# Crystals of space group C222: formation energies

The formation energies shown here were calculated for 13 crystals of space group C222 with GPAW at the PBEsol level. The mean atomic masses were not computed but derived from the formulas.

\begin{tabular}{lrr}
\hline
crystal & formation energy (eV/atom) & mean atomic mass (u) \\
\hline
TiAl8Ni3 & -0.273 & 37 \\
CuAuSn8 & -0.074 & 121 \\
In8CdPd & -0.083 & 114 \\
Ti2Al4W3 & 0.035 & 84 \\
NiAuSn8 & -0.148 & 121 \\
Hf2TaSi2Ge4 & -0.510 & 98 \\
WMo2Si6 & -0.507 & 60 \\
Ge2Se6C & 0.334 & 70 \\
ZrNi3Si8 & -0.168 & 41 \\
ScNb2AlO8 & -2.969 & 32 \\
ZrV3Si8 & -0.524 & 39 \\
Zr2HfTiS8 & -1.410 & 55 \\
Ti2VMoSi8 & -0.607 & 39 \\
\hline
\end{tabular}

At 0.334 eV/atom, the formation energy of Ge2Se6C is the highest in the table. At -2.969 eV/atom, that of ScNb2AlO8 is the lowest. In general, the formation energy increases with the mean atomic mass, though not in every case. The trend does not always hold. NiAuSn8 has a higher mean atomic mass than Ge2Se6C (121 u against 70 u), yet its formation energy is lower: -0.148 eV/atom compared with 0.334 eV/atom.